Using optB88-vdW in VASP 6.6.1, we obtain the band gaps of 9 crystals that contain selenium. The table below lists the results. Before these calculations, the crystal structures are relaxed with PBE. The mean atomic mass is given by the formula and is not a calculated result.

```
crystal     structure  band gap (eV)  mean atomic mass (u)
ZnHgSe2          P3m1           0.00                105.98
Rb2HfCdSe4      P-6m2           0.00                 97.22
TaVSe4           Cmmm           0.00                 91.30
TiSnAs2Se2       Imm2           0.00                 79.06
LiIn2CuSe4        I-4           0.36                 77.00
Ge4SeS3            Pm           0.39                 58.21
ZnCdSeS          P3m1           0.58                 72.21
Zn2CdSe2S          Cm           0.85                 72.20
MgZnSeS          P3m1           1.57                 50.18
```

The band gap and the mean atomic mass largely run against each other: a larger band gap usually comes with a lower mean atomic mass. The tendency does not hold for ZnCdSeS and Ge4SeS3. With 0.58 eV against 0.39 eV, ZnCdSeS has the larger band gap, yet its mean atomic mass is higher: 72.21 u against 58.21 u. Splitting the table, we find a mean band gap of 0.85 eV for the 4 crystals that contain sulfur and of 0.07 eV for the rest.